## Table: c-axis product of resistivity and mean free path and mean nearest-neighbour distance of crystals of three elements

For 6 crystals of three elements, the c-axis product of resistivity and mean free path and mean nearest-neighbour distance were calculated with r2SCAN using the unnamed code. The results are tabulated below.

| crystal | c-axis product of resistivity and mean free path (×10⁻¹⁶ Ω m²) | mean nearest-neighbour distance (Å) |
|---|---|---|
| TiAl2Pt (P4/mmm) | 17.52 | 2.6906 |
| AlGa2Co2 (P-3m1) | 9.35 | 2.4028 |
| NbGeSb (P4/nmm) | 58.34 | 2.7580 |
| W2SiC (P-6m2) | 10.64 | 2.2980 |
| Ti3Ni2Mo (P4/mmm) | 13.39 | 2.6197 |
| BaZn3Ga (I4mm) | 16.62 | 2.7867 |

A larger mean nearest-neighbour distance tended to go with a larger c-axis product of resistivity and mean free path in this table. One case ran the other way: AlGa2Co2, with the larger mean nearest-neighbour distance (2.4028 Å against 2.2980 Å for W2SiC), had a c-axis product of resistivity and mean free path of 9.35 ×10⁻¹⁶ Ω m², smaller than the 10.64 ×10⁻¹⁶ Ω m² of W2SiC. BaZn3Ga came out with the largest mean nearest-neighbour distance (2.7867 Å), while W2SiC had the smallest mean nearest-neighbour distance (2.2980 Å).